Below are elastic constant C11, volume per atom, Poisson's ratio and Debye temperature of 8 crystals that contain selenium. They come from Stillinger-Weber calculations run in LAMMPS 22 Jul 2025.

| crystal | C11 (GPa) | volume per atom (Å³) | Poisson's ratio | elastic Debye temperature (K) |
|---|---|---|---|---|
| Zn5Te4Se (I-4m2) | 93.0 | 27.2 | 0.324 | 228 |
| Zn6TeSe4S (P3m1) | 139.5 | 23.4 | 0.317 | 296 |
| Zn2Cd4Se5S (P3m1) | 110.8 | 25.4 | 0.273 | 271 |
| Hg5Te4Se (R3m) | 66.2 | 32.5 | 0.346 | 143 |
| Cd3Hg2Se3S2 (R3m) | 98.8 | 26.6 | 0.287 | 233 |
| Zn2CdTeSe2 (P3m1) | 112.5 | 26.2 | 0.304 | 251 |
| Zn6Cd2SeS7 (P3m1) | 132.0 | 21.3 | 0.323 | 326 |
| Zn5TeSeS3 (R3m) | 167.5 | 22.4 | 0.336 | 330 |

- The highest elastic constant C11 belongs to Zn5TeSeS3. The lowest belongs to Hg5Te4Se.
- As a tendency, a higher elastic constant C11 goes with a higher Debye temperature.
- One exception involves Zn6TeSe4S and Zn6Cd2SeS7. Of the two, Zn6TeSe4S has the higher elastic constant C11, 139.5 GPa to 132.0 GPa. Its Debye temperature, at 296 K, is lower than the 326 K of Zn6Cd2SeS7.
- The 5 crystals that contain sulfur have a mean elastic constant C11 of 129.7 GPa. The others average 90.6 GPa.